## Calculated outward shift of the neighbours, defect formation energy and maximum shift of a host atom for point defects in crystals that contain arsenic

The table below lists the outward shift of the neighbours, defect formation energy and maximum shift of a host atom of 9 point defects in crystals that contain arsenic, which I calculated with PET-OMAD-S in UPET.

```
crystal     crystal structure                                                               defect  mean outward shift of neighbours (Å)  defect formation energy (eV)  max. shift of a host atom (Å)
Al6Sb2AsP3                 C2                                  As-on-Sb antisite, cell of 36 atoms                                -0.139                        -0.793                          0.150
AlBAsN                     Cm                                         Al vacancy, cell of 35 atoms                                 0.071                        -0.462                          1.424
Na2Re2AsP                P4mm  Re vacancy, +3% biaxial strain in the (001) plane, cell of 23 atoms                                -0.033                         0.090                          0.151
AlBSbAs                  Pmm2                                  Sb-on-As antisite, cell of 32 atoms                                 0.143                         0.587                          0.158
Ga3Sb2As                 P3m1                                  Ga-on-As antisite, cell of 24 atoms                                -0.063                         1.436                          0.083
KZn4As3                P4/mmm                                          K vacancy, cell of 31 atoms                                -0.003                         1.961                          0.161
Al2AsP                  P-4m2                                  As-on-Al antisite, cell of 32 atoms                                 0.091                         2.234                          0.098
In6SbAs5                   Pm                           In vacancy (site 5 of 6), cell of 23 atoms                                -0.249                         3.163                          0.399
B4AsN3                   Pmm2                            N vacancy (site 1 of 2), cell of 31 atoms                                 0.094                         6.184                          0.389
```

The lowest defect formation energy belonged to the As-on-Sb antisite in Al6Sb2AsP3 (-0.793 eV) and the highest defect formation energy to the N vacancy in B4AsN3 (6.184 eV). There was no clear trend between the outward shift of the neighbours and the defect formation energy in this set. I split the table into the 4 crystals that contain aluminium and the remainder. The mean defect formation energy was 0.391 eV for the first group and 2.567 eV for the second.